Calculated with SCAN in GPAW 26.7.0: mean nearest-neighbour distance, minimum direct gap and density of 7 crystals that contain oxygen. The formula alone gives the mean atomic mass. It is not an output of the calculations.

```
crystal         structure  mean atomic mass (u)  mean nearest-neighbour distance (Å)  minimum direct gap (eV)  density (g/cm³)
MgO              wurtzite                 20.15                                1.968                    4.204             2.85
GeC3O8                 C2                 19.72                                1.400                    4.932             3.74
BaTiO3               P4mm                 46.64                                2.082                    2.773             5.92
LuGaO3                 Cm                 58.54                                1.897                    3.019             5.94
KTaO3    cubic perovskite                 53.61                                2.157                    3.238             7.04
CeO2             fluorite                 57.37                                2.353                    2.306             7.13
HfGeO3   cubic perovskite                 59.82                                2.204                    2.104             7.36
```

Sorting by density brings out an inverse trend. A higher density generally means a smaller minimum direct gap. Against the trend, KTaO3 has a higher density than BaTiO3, 7.04 g/cm³ against 5.92 g/cm³, and a minimum direct gap that is larger, 3.238 eV against 2.773 eV.